## A survey of effective electron mass, volume per atom, Young's modulus and transverse speed of sound in crystals of space group P-43m that contain tin

The table summarizes PBEsol results from VASP for the effective electron mass, volume per atom, Young's modulus and transverse speed of sound of 9 crystals of space group P-43m that contain tin.

| crystal | electron mass (mₑ) | volume per atom (Å³) | Young's modulus (GPa) | transverse speed of sound (km/s) |
|---|---|---|---|---|
| Ti4Pt4SnPb3 | 0.654 | 20.2 | 133.16 | 2.05 |
| ZrTi3Pd4Sn4 | 0.760 | 19.7 | 144.60 | 2.62 |
| Zr3TiPd4Sn4 | 0.588 | 20.5 | 154.36 | 2.68 |
| Nb4Co4SnPb3 | 1.334 | 17.6 | 186.01 | 2.59 |
| Sn3P4 | 0.284 | 24.2 | 71.76 | 2.50 |
| ZrHf3Ni4Sn4 | 0.507 | 18.4 | 208.02 | 2.88 |
| Hf4Ni4GeSn3 | 0.513 | 17.8 | 214.71 | 2.83 |
| Si5Sn3 | 0.168 | 25.0 | 104.45 | 3.19 |
| Tl4SnS4 | 0.369 | 28.5 | 11.39 | 0.76 |

In this set the volume per atom and the Young's modulus pull in opposite directions: where the volume per atom is larger, the Young's modulus is mostly lower. Still, there are departures from the trend, such as Zr3TiPd4Sn4 and Ti4Pt4SnPb3. Here Zr3TiPd4Sn4 has the larger volume per atom, at 20.5 Å³ against 20.2 Å³, while its Young's modulus is higher, at 154.36 GPa against 133.16 GPa.